# Calculated density, bulk modulus, Poisson's ratio and volume per atom of crystals of two elements

The table lists 16 crystals of two elements with their density, bulk modulus, Poisson's ratio and volume per atom. All values were calculated with revPBE in GPAW.

```
crystal             density (g/cm³)  bulk modulus (GPa)  Poisson's ratio  volume per atom (Å³)
MgTe (wurtzite)                3.57               32.11            0.330                 35.32
TiCo (CsCl type)               6.53              157.44            0.312                 13.58
MgO (wurtzite)                 2.68              107.94            0.309                 12.49
ScBi (rock salt)               7.54               55.70            0.276                 27.97
ScSb (rock salt)               5.33               63.17            0.270                 25.96
InAs (zinc blende)             5.22               45.61            0.268                 30.16
PbS (rock salt)                7.17               49.05            0.254                 27.70
AlSb (wurtzite)                4.03               47.14            0.250                 30.64
PbSe (rock salt)               7.73               43.18            0.249                 30.72
AlN (zinc blende)              3.13              187.58            0.242                 10.89
PbTe (rock salt)               7.68               35.43            0.235                 36.18
GaAs (zinc blende)             4.91               57.72            0.227                 24.48
Si3Ge (P-4m2)                  3.02               78.99            0.204                 21.57
Si5Ge3 (P-43m)                 3.38               75.05            0.199                 22.00
SiGe7 (P-43m)                  4.65               56.94            0.199                 23.93
SiGe (zinc blende)             3.73               71.90            0.195                 22.44
```

Of all crystals in the table, MgTe has the highest Poisson's ratio and SiGe the lowest. Here the Poisson's ratio and the volume per atom seem unrelated. Neither tracks the other in a clear way.